Calculation results for point defects in crystals that contain oxygen, maximum gap near the Fermi level, distance to the site's neighbours, maximum atomic spin moment and change in volume per atom

The table covers 13 point defects in crystals that contain oxygen. Its columns give the maximum gap near the Fermi level, distance to the site's neighbours, maximum atomic spin moment and change in volume per atom. Every value comes from a calculation with PBEsol in VASP.

| crystal | crystal structure | defect | max. gap near the Fermi level (eV) | mean distance to neighbours (Å) | max. spin moment of an atom (μB) | change in volume (%) |
|---|---|---|---|---|---|---|
| Y2TaNbO8 | P2 | 6.25% N | 2.56 | 1.903 | 0.453 | 0.5 |
| K2BaMgP2O8 | P-3m1 | Sn-doped, cell of 42 atoms | 3.43 | 1.941 | 0.442 | 4.6 |
| ZrHfO4 | Pc | 6.25% N | 3.14 | 2.213 | 0.423 | 0.4 |
| K2NiO2 | I4/mmm | H-doped, −1% biaxial strain in the (001) plane, cell of 25 atoms | 0.39 | 1.578 | 1.189 | −0.4 |
| HfSiO4 | I4_1/amd | Nb-doped, cell of 36 atoms | 3.39 | 2.159 | 0.757 | −0.1 |
| MgTiO3 | R-3 | Cu-doped, cell of 40 atoms | 2.07 | 2.088 | 0.598 | −0.2 |
| BaTiB2O6 | R-3 | V-doped, cell of 40 atoms | 1.59 | 1.919 | 0.937 | −0.6 |
| ZnO | P4_2/mnm | Ag-doped, cell of 32 atoms | 0.38 | 2.203 | 0.275 | 1.7 |
| Mg2Ti3O8 | P6_3mc | Ag-doped, cell of 26 atoms | 1.49 | 2.112 | 0.351 | 3.1 |
| ScAlBi2O6 | R-3 | Sn-doped, cell of 40 atoms | 1.00 | 2.302 | 0.315 | −0.4 |
| HfTiPb2O6 | R3m | 25% Ag | 2.02 | 2.242 | 0.323 | −3.0 |
| SnSiO4 | C222_1 | 12.5% P | 1.07 | 2.238 | 0.367 | 10.4 |
| LiO | P-62m | Cl-doped, cell of 36 atoms | 1.96 | 2.314 | 0.078 | 21.2 |

Where the maximum atomic spin moment is larger, the distance to the site's neighbours is mostly smaller. Nb-doped HfSiO4 and Sn-doped K2BaMgP2O8 break the tendency. With 0.757 μB, the maximum atomic spin moment of Nb-doped HfSiO4 is larger than the 0.442 μB of Sn-doped K2BaMgP2O8. Its distance to the site's neighbours, 2.159 Å, is larger than the 1.941 Å of Sn-doped K2BaMgP2O8. Another counterexample is ZrHfO4 with 6.25% N compared with Ag-doped Mg2Ti3O8. ZrHfO4 with 6.25% N has the larger maximum atomic spin moment (0.423 μB vs. 0.351 μB). Its distance to the site's neighbours is larger (2.213 Å vs. 2.112 Å). For H-doped K2NiO2, the maximum atomic spin moment is 1.189 μB. No other crystal here reaches that. At the other end stands Cl-doped LiO, with 0.078 μB.